# Crystals that contain titanium: c-axis product of resistivity and mean free path and basal-plane phonon-limited resistivity at 300 K

Here we look at 11 crystals that contain titanium. Their c-axis product of resistivity and mean free path and basal-plane phonon-limited resistivity at 300 K were calculated with PBEsol in the unnamed code and are given in the table.

| crystal | c-axis product of resistivity and mean free path (×10⁻¹⁶ Ω m²) | basal-plane phonon-limited resistivity at 300 K (μΩ cm) |
|---|---|---|
| Ti2AlC (R-3m) | 58.75 | 12 |
| TiAl3Ni2 (P4/mmm) | 19.05 | 14 |
| TiTaRe2 (P4mm) | 10.88 | 8 |
| TiAlWMo (P4mm) | 31.24 | 22 |
| TiAl2Ir (I-4m2) | 6.76 | 78 |
| TiAg (P-3m1) | 15.65 | 82 |
| TiTaC2 (P-4m2) | 12.78 | 15 |
| TiMoGe4 (P4/mmm) | 21.45 | 18 |
| Ti2GaCu (P4/mmm) | 20.23 | 22 |
| Ti2AlRu3 (P4/mmm) | 9.32 | 10 |
| TiAl2Ni (P4/mmm) | 13.75 | 14 |

The basal-plane phonon-limited resistivity at 300 K spans from 8 μΩ cm for TiTaRe2 to 82 μΩ cm for TiAg. We see no clear link between the basal-plane phonon-limited resistivity at 300 K and the c-axis product of resistivity and mean free path among these crystals.